## Table of change in volume per atom and distance to the site's neighbours for phosphorus-doped crystals

Values of change in volume per atom and distance to the site's neighbours are given for 17 phosphorus-doped crystals. They were obtained from PBE+D3(BJ) calculations run in VASP 6.6.1.

| crystal | crystal structure | defect | change in volume (%) | mean distance to neighbours (Å) |
|---|---|---|---|---|
| Ga3InTeSe3 | P3m1 | P-doped, −0.75% biaxial strain in the (0001) plane, cell of 32 atoms | -2.24 | 2.318 |
| ZrSnSe3S | P3m1 | P-doped, cell of 24 atoms | -2.16 | 2.576 |
| InBi3Se3S3 | Cm | P-doped, cell of 30 atoms | -1.84 | 2.935 |
| MoS2 | P6_3/mmc | P-doped, +0.75% biaxial strain in the (0001) plane, cell of 24 atoms | -1.76 | 2.411 |
| TaNbS4 | P-6m2 | P-doped, cell of 24 atoms | -1.51 | 2.478 |
| Pt3Te4 | R-3m | P-doped, cell of 28 atoms | -1.42 | 2.451 |
| HfSe2 | CdI2 type | P-doped, −0.5% biaxial strain in the (0001) plane, cell of 27 atoms | -1.25 | 2.525 |
| Bi6TeSe5 | P3m1 | P-doped, cell of 36 atoms | -1.25 | 2.740 |
| ReMoSeS3 | P3m1 | P-doped, −3% biaxial strain in the (0001) plane, cell of 24 atoms | -1.10 | 2.451 |
| InSe | P6_3/mmc | P-doped, cell of 32 atoms | -1.02 | 2.518 |
| Al2SeS | P-6m2 | P-doped, cell of 32 atoms | -0.70 | 2.321 |
| Sn3Se2S4 | P-3m1 | P-doped, cell of 36 atoms | -0.48 | 2.633 |
| Ta2W2Te3Se5 | P3m1 | P-doped, cell of 36 atoms | -0.44 | 2.459 |
| ZrHfSe3S3 | Pm | P-doped, cell of 32 atoms | -0.40 | 2.740 |
| NbW2MoS8 | P-6m2 | P-doped, cell of 36 atoms | -0.35 | 2.425 |
| NbSnSe2S2 | P2/m | P-doped, cell of 24 atoms | -0.04 | 2.579 |
| CdH2O2 | P-3m1 | P-doped, −1.6% biaxial strain in the (0001) plane, cell of 30 atoms | 6.42 | 1.415 |

The distance to the site's neighbours is largest for P-doped InBi3Se3S3 and smallest for P-doped CdH2O2, at 2.935 Å and 1.415 Å respectively. The data show no systematic dependence of change in volume per atom on distance to the site's neighbours. For the 12 members that contain selenium, the mean distance to the site's neighbours is 2.566 Å. For all other members it is 2.236 Å.